## Computed maximum zone-centre phonon frequency without LO shift and lattice parameter a of crystals of space group Pm-3n

The table below lists maximum zone-centre phonon frequency without LO shift and lattice parameter a for 12 crystals of space group Pm-3n. All values were calculated with PBEsol in the unnamed code.

```
crystal,"max. phonon at Γ, no LO shift (cm⁻¹)",a (Å)
Ta3Au,207.1,5.176
Ta3Pt,232.8,5.135
V3Pb,240.8,4.956
GaRe3,243.4,4.872
V3Sn,263.6,4.900
V3Ge,278.9,4.705
IrMo3,285.8,4.940
TiMo3,288.5,4.988
Cr3Ge,329.5,4.528
V3Ir,333.8,4.729
Co3As,348.9,4.483
V3Si,351.8,4.650
```

Sorting by maximum zone-centre phonon frequency without LO shift roughly reverses the order by lattice parameter a. A higher maximum zone-centre phonon frequency without LO shift mostly means a smaller lattice parameter a. TiMo3 and GaRe3 go against this. TiMo3 has the higher maximum zone-centre phonon frequency without LO shift (288.5 cm⁻¹ against 243.4 cm⁻¹), yet its lattice parameter a is larger: 4.988 Å against 4.872 Å. Moving down the group in V3Si 4.650 Å, V3Ge 4.705 Å, V3Sn 4.900 Å, V3Pb 4.956 Å, the lattice parameter a increases every time. The lattice parameter a of Ta3Au is the largest in the set (5.176 Å). The lattice parameter a of Co3As is the smallest (4.483 Å).